### Crystals of space group I4mm and their computed volume per atom and maximum zone-centre phonon frequency without LO shift

This table covers 16 crystals of space group I4mm. The columns give volume per atom and maximum zone-centre phonon frequency without LO shift, calculated with PET-OMat-S using UPET 0.3.1. Unlike the other columns, the mean atomic mass follows from the formula and was not calculated.

```
crystal,volume per atom (Å³),mean atomic mass (u),"max. phonon at Γ, no LO shift (cm⁻¹)"
KNaNiF4,14.527,28.1,459
KNaCoF4,14.957,28.1,434
Ca3VSbO7,13.245,33.7,739
Al3NiCu,13.495,40.6,289
LaScAlN3,13.404,42.1,757
NaLuVO4,11.867,44.7,677
LuScAlN3,11.444,48.2,736
WMoO5,18.676,51.4,936
W3MoO12,14.317,52.5,996
Ni6SbS2,13.362,59.8,422
LaNi2GeSn,19.276,89.5,240
TaVSe5,38.021,89.5,277
Cd4SnTe2S3,25.313,92.0,283
CdGe4Te3Se2,26.848,94.4,196
Ba2Mn2BiSb3,31.394,119.8,187
SrPt2BiP,22.711,143.5,224
```

Crystals with a higher maximum zone-centre phonon frequency without LO shift mostly have a smaller volume per atom. WMoO5 and Ni6SbS2 go against the tendency. The maximum zone-centre phonon frequency without LO shift is higher for WMoO5, at 936 cm⁻¹ against 422 cm⁻¹. Its volume per atom is still larger, at 18.676 Å³ against 13.362 Å³. The maximum zone-centre phonon frequency without LO shift ranges from 187 cm⁻¹ for Ba2Mn2BiSb3 to 996 cm⁻¹ for W3MoO12. Averaged over the 4 crystals that contain oxygen, the maximum zone-centre phonon frequency without LO shift is 837 cm⁻¹. The remaining crystals give 375 cm⁻¹.